**Point defects in crystals that contain silver: defect formation energy, maximum shift of a host atom and outward shift of the neighbours**

Tabulated are calculated defect formation energy, maximum shift of a host atom and outward shift of the neighbours (PBE, VASP) for 16 point defects in crystals that contain silver.

| crystal | crystal structure | defect | defect formation energy (eV) | max. shift of a host atom (Å) | mean outward shift of neighbours (Å) |
|---|---|---|---|---|---|
| La3AgGeS7 | P6_3 | La vacancy, cell of 23 atoms | 8.11 | 1.2 | −0.019 |
| CoAgAs4 | P2_1/c | Ag vacancy, cell of 23 atoms | −0.32 | 1.2 | 0.015 |
| ScAgS2 | R3m | Sc vacancy, cell of 27 atoms | 7.43 | 0.6 | 0.072 |
| Ag | fcc | Ag vacancy, cell of 26 atoms | 0.87 | 0.0 | −0.032 |
| AgInTe2 | R3m | Te vacancy (next to 1 Ag and 3 In), cell of 27 atoms | 2.10 | 0.5 | −0.268 |
| CaAg | Cmcm | Ca vacancy, cell of 23 atoms | 1.86 | 0.1 | 0.033 |
| CuAg7O4 | R-3m | Cu-on-Ag antisite (site 3 of 3), cell of 24 atoms | −0.60 | 0.2 | −0.228 |
| KAg3Se2 | C2/m | Ag vacancy (next to 7 Ag and 3 Se), cell of 35 atoms | 0.48 | 0.6 | −0.081 |
| In2CuAgS4 | I-4 | Ag-on-Cu antisite, cell of 32 atoms | 0.30 | 0.2 | 0.188 |
| Al2NiAgRu | I4mm | Ni-on-Ru antisite, cell of 25 atoms | −0.41 | 0.1 | −0.017 |
| ZnAg3 | Cmmm | Zn-on-Ag antisite (next to 10 Ag and 2 Zn), cell of 32 atoms | −0.10 | 0.0 | −0.022 |
| AlAgO2 | R-3m | Ag vacancy, cell of 27 atoms | 1.15 | 0.1 | 0.052 |
| Cs5AgSe3 | P-62m | Ag-on-Cs antisite (3-fold site), cell of 27 atoms | 1.60 | 0.8 | −0.730 |
| AgAu | WC type | Au-on-Ag antisite, cell of 36 atoms | 0.05 | 0.0 | 0.003 |
| Ag2PdO2 | Immm | Ag-on-Pd antisite, cell of 35 atoms | 0.78 | 0.3 | 0.300 |
| TaAgO3 | R-3c | Ag-on-Ta antisite, cell of 30 atoms | 11.38 | 0.8 | 0.204 |

Across the table, the outward shift of the neighbours gives little indication of the defect formation energy. The outward shift of the neighbours is largest for the Ag-on-Pd antisite in Ag2PdO2, at 0.300 Å, and smallest for the Ag-on-Cs antisite in Cs5AgSe3, at −0.730 Å.